**Young's modulus, elastic constant C13, maximum zone-centre phonon frequency without LO shift and elastic constant C11 for crystals of space group P3m1**

Listed below are 17 crystals of space group P3m1. For each, the Young's modulus, elastic constant C13, maximum zone-centre phonon frequency without LO shift and elastic constant C11 were calculated with PET-MAD-S 1.6, using UPET 0.3.1.

```
crystal      Young's modulus (GPa)  C13 (GPa)  max. phonon at Γ, no LO shift (cm⁻¹)  C11 (GPa)
B4PN3                       564.54         95                                1156.3     540.70
Ta3NbC2                     279.22        156                                 611.3     413.16
ZrSi2C3                     170.45         84                                 881.5     344.84
Ti2GeSnC2                   106.53         89                                 702.2     163.27
CuAuPd2Sn                    34.28         79                                 214.8     152.19
TiAl2Cu                      96.49         57                                 347.8     128.79
Zn2BeSeS2                    98.38         41                                 604.5     127.53
PdPtPbSb                     77.81         73                                 188.4     126.54
LuCdCuAs2                    66.66         46                                 214.5     123.67
Ga2InAsP2                    97.24         35                                 356.2     122.08
ZnSnAs2                      76.81         23                                 239.3     105.62
Zn5Cd3S8                     64.04         45                                 348.4      98.85
Al2GaInSb4                   65.80         24                                 321.6      87.10
Mg2Cd4Se3S3                  44.87         38                                 370.8      77.31
Mg5HgTe3S3                   43.24         29                                 377.8      67.37
CdSiSb2                      38.33         26                                 350.9      61.89
Si3Sn4Pb9                    40.39         26                                 406.6      57.92
```

The highest Young's modulus in the table belongs to B4PN3, at 564.54 GPa. The lowest belongs to CuAuPd2Sn, at 34.28 GPa. In most cases, the crystal with the higher elastic constant C11 also has the higher Young's modulus. Some pairs break this pattern. Against the trend, the Young's modulus of CuAuPd2Sn is lower than that of ZnSnAs2, at 34.28 GPa against 76.81 GPa. This holds although the elastic constant C11 of CuAuPd2Sn is higher, at 152.19 GPa against 105.62 GPa.